Point defects in crystals that contain aluminium and their calculated substitution energy and density of states near the Fermi level

In the table below are the substitution energy and density of states near the Fermi level of 16 point defects in crystals that contain aluminium. These values were not taken from elsewhere but calculated by us with r2SCAN in VASP.

```
crystal        crystal structure                      defect  substitution energy (eV)  DOS within 0.4 eV of the Fermi level (states/eV per atom)
Al4Ag3                    I4/mmm  Cu-doped, cell of 35 atoms                     0.379                                                       0.29
Ti2Al2RhIrRu2               I4mm  Ni-doped, cell of 32 atoms                     1.355                                                       0.30
ZrAl3                     I4/mmm  Ti-doped, cell of 32 atoms                     0.463                                                       0.26
Zr3AlIn2                  P4/mmm  Tl-doped, cell of 24 atoms                     0.871                                                       0.61
CaAlSi                     P-6m2  Ge-doped, cell of 24 atoms                    −0.241                                                       0.32
CaAl2Ni3                  P6/mmm  Ba-doped, cell of 36 atoms                     1.298                                                       0.42
Al3Pd2                     P-3m1  Cd-doped, cell of 30 atoms                     1.363                                                       0.25
TiAl                      P4/mmm  In-doped, cell of 32 atoms                     0.496                                                       0.80
MgAlB4                      Immm  Ga-doped, cell of 24 atoms                     1.525                                                       0.13
Al3Cu                     P4/mmm  In-doped, cell of 32 atoms                     0.799                                                       0.32
AlPt3                 Cu3Au type  Ge-doped, cell of 32 atoms                     1.807                                                       0.55
Li5Al4                      C2/m  Pb-doped, cell of 72 atoms                    −0.135                                                       0.14
AlCu                     WC type  Li-doped, cell of 36 atoms                    −0.059                                                       0.23
MnAl12                      Im-3  Ge-doped, cell of 26 atoms                     0.471                                                       0.28
AlAs                   NiAs type  Sn-doped, cell of 36 atoms                     1.201                                                       0.15
La2Al7Cu                    P4mm  Fe-doped, cell of 40 atoms                     1.214                                                       0.35
```

The highest substitution energy in the table belongs to Ge-doped AlPt3 (1.807 eV), and the lowest to Ge-doped CaAlSi (−0.241 eV). Knowing the density of states near the Fermi level of a crystal in this table tells us little about its substitution energy. The defect energies are for neutral defects, taking the pure elements as the reservoir for the atoms that are added or removed.